### Films that contain silicon: surface energy and mean nearest-neighbour distance

For 11 films that contain silicon we compute the surface energy and mean nearest-neighbour distance with r2SCAN, using VASP, and collect the results in the table below.

| crystal | crystal structure | film | surface energy (J/m²) | mean nearest-neighbour distance (Å) |
|---|---|---|---|---|
| Li2SiO3(110) | Cmc2_1 | 14.0 Å | 1.09 | 1.703 |
| SiGeO4(100) | Cmmm | 12.3 Å | 1.35 | 1.766 |
| ZrSiC2(11-20) | R3m | 8.2 Å | 1.38 | 1.935 |
| Si2GeC(110) | I-42d | 7.0 Å | 1.65 | 1.978 |
| Si3Ge4C(11-20) | P3m1 | 3.7 Å | 0.62 | 2.148 |
| MgSiAs2(110) | I-42d | 4.2 Å | 0.64 | 2.329 |
| HfNi2Si2(100) | I4/mmm | 7.4 Å | 2.45 | 2.336 |
| NiRuSiGe(001) | P2_1 | 9.3 Å | 1.85 | 2.370 |
| Ti2Ni2SiGe(010) | P2_1/m | 5.5 Å | 2.53 | 2.379 |
| VWSi4(010) | Cmmm | 7.8 Å | 2.41 | 2.491 |
| WMoSi3Ge(010) | Amm2 | 4.6 Å | 2.10 | 2.523 |

The table shows a general tendency for the surface energy to rise as the mean nearest-neighbour distance rises. Si3Ge4C(11-20) and SiGeO4(100) depart from the trend. With a mean nearest-neighbour distance of 2.148 Å, Si3Ge4C(11-20) exceeds SiGeO4(100) (1.766 Å), yet the surface energy of Si3Ge4C(11-20), 0.62 J/m², is lower than that of SiGeO4(100), 1.35 J/m². Consider MgSiAs2(110) and HfNi2Si2(100). Their mean nearest-neighbour distance nearly coincides at 2.329 Å and 2.336 Å, while the surface energy takes the distinct values 0.64 J/m² and 2.45 J/m². For the mean nearest-neighbour distance, WMoSi3Ge(010) marks the upper end of the table at 2.523 Å, and Li2SiO3(110) marks the lower end at 1.703 Å.